Results for crystals that contain selenium: effective electron mass and band gap

This table collects 8 crystals that contain selenium. Their effective electron mass and band gap were calculated with SIESTA 5.4.2 at the PBEsol+D3(BJ) level. Before these calculations, the crystal structures had been relaxed with PBE. No calculation was needed for the mean atomic mass, because it is set by the formula of each crystal.

```
crystal              electron mass (mₑ)  mean atomic mass (u)  band gap (eV)
Rb3KSe2Br12 (P-4m2)               0.409                    78          1.571
RbK3Se2Br12 (P-4m2)               0.388                    73          1.514
KInSe2 (I-42d)                    0.271                    78          1.357
AlAgSeS (Cc)                      0.171                    61          1.544
Zn5TeSeS3 (Imm2)                  0.124                    63          1.026
Mg4Zn3HgTe6Se2 (Cm)               0.112                    89          1.183
Mg2ZnHgTe3Se (Aem2)               0.100                    97          0.996
Mg4ZnHg3Te6Se2 (Cm)               0.084                   105          0.779
```

On the whole, band gap and effective electron mass rise together here: a larger band gap usually comes with a larger effective electron mass. One exception is AlAgSeS. Its band gap is larger than that of RbK3Se2Br12 (1.544 eV against 1.514 eV), yet its effective electron mass is smaller (0.171 mₑ against 0.388 mₑ).

Not all of these crystals are necessarily makeable, and calculations like these cannot settle that. Some exist only on paper.